## Maximum atomic spin moment, gap between filled and empty levels and change in volume per atom computed for point defects in crystals that contain sulfur

The table below lists the maximum atomic spin moment, gap between filled and empty levels and change in volume per atom of 13 point defects in crystals that contain sulfur, calculated with r2SCAN+rVV10 in the unnamed plane-wave code.

| crystal | crystal structure | defect | max. spin moment of an atom (μB) | gap between filled and empty levels (eV) | change in volume (%) |
|---|---|---|---|---|---|
| ZrPtTeS3 | P3m1 | V-doped, cell of 24 atoms | 1.34 | 0.0 | -0.10 |
| ZrS2 | CdI2 type | Ag-doped, cell of 27 atoms | 0.20 | 0.0 | -1.43 |
| AgGaS2 | I-42d | Pb-doped, cell of 64 atoms | 0.14 | 0.1 | 1.59 |
| CuInS2 | I-42d | Ru-doped, cell of 40 atoms | 1.87 | 0.1 | 0.76 |
| Pt2Sn3S10 | C2/m | As-doped, cell of 45 atoms | 0.33 | 0.1 | -0.64 |
| FePS | P2_1/c | 12.5% Si | 1.07 | 0.2 | 0.86 |
| Ge3SnSe3S | Pm | Ga-doped, cell of 32 atoms | 0.19 | 0.4 | 0.10 |
| SiS2 | Ibam | Bi-doped, cell of 48 atoms | 0.27 | 0.4 | 1.95 |
| HfS2 | CdI2 type | Au-doped, cell of 27 atoms | 0.23 | 0.4 | -0.28 |
| SnS | Pnma | Ir-doped, cell of 32 atoms | 0.44 | 0.4 | -2.11 |
| Sb2S3 | Pnma | V-doped, cell of 40 atoms | 1.86 | 0.6 | -2.55 |
| KCSN | Pbcm | O-doped, cell of 32 atoms | 0.16 | 1.8 | -0.14 |
| ZnS | P6_3mc | Mn-doped, cell of 36 atoms | 4.30 | 2.3 | 0.61 |

No clear trend connects the gap between filled and empty levels with the maximum atomic spin moment for these crystals. The largest maximum atomic spin moment in the table belongs to Mn-doped ZnS, with 4.30 μB. The smallest belongs to Pb-doped AgGaS2, with 0.14 μB.